## Maximum shift of a host atom, defect formation energy and outward shift of the neighbours of germanium vacancies

Using PET-OMat-S as implemented in UPET, the maximum shift of a host atom, defect formation energy and outward shift of the neighbours of 8 germanium vacancies were calculated. The results are shown below.

| crystal | crystal structure | defect | max. shift of a host atom (Å) | defect formation energy (eV) | mean outward shift of neighbours (Å) |
|---|---|---|---|---|---|
| GeC | – | Ge vacancy, sheet, cell of 31 atoms | 0.040 | 9.355 | -0.03 |
| Si4Ge3Sn | P3m1 | Ge vacancy (site 2 of 3), cell of 31 atoms | 0.225 | 2.575 | -0.16 |
| MgGeCS | Pmm2 | Ge vacancy, cell of 31 atoms | 0.426 | 4.828 | 0.43 |
| SiGe15 | P3m1 | Ge vacancy (site 9 of 15), cell of 47 atoms | 0.447 | 2.354 | -0.33 |
| Si2GeSnC2 | P3m1 | Ge vacancy (site 2 of 2), cell of 47 atoms | 1.903 | -0.441 | -0.56 |
| TiPdGe | P-62m | Ge vacancy (next to 3 Pd and 6 Ti), cell of 26 atoms | 0.598 | 2.566 | -0.06 |
| SiGeO4 | Cmmm | Ge vacancy, cell of 23 atoms | 0.122 | 10.246 | 0.07 |
| Si3Ge2Sn | P3m1 | Ge vacancy (site 1 of 2), cell of 23 atoms | 0.262 | 2.554 | -0.18 |

Crystals with a higher defect formation energy mostly also have a larger outward shift of the neighbours. Not every pair follows the pattern. For the Ge vacancy in GeC and the Ge vacancy in MgGeCS, the defect formation energies are 9.355 eV and 4.828 eV, so the Ge vacancy in GeC has the higher defect formation energy, yet the outward shifts of the neighbours are -0.03 Å and 0.43 Å, and the outward shift of the neighbours of the Ge vacancy in GeC is the smaller one.

Among the 5 crystals that contain silicon, the outward shift of the neighbours averages -0.23 Å, while the others average 0.11 Å. Of all entries, the Ge vacancy in Si2GeSnC2 has the smallest outward shift of the neighbours at -0.56 Å, and the Ge vacancy in MgGeCS the largest at 0.43 Å. The defects are neutral, and their energies are given for atoms exchanged with the pure elements.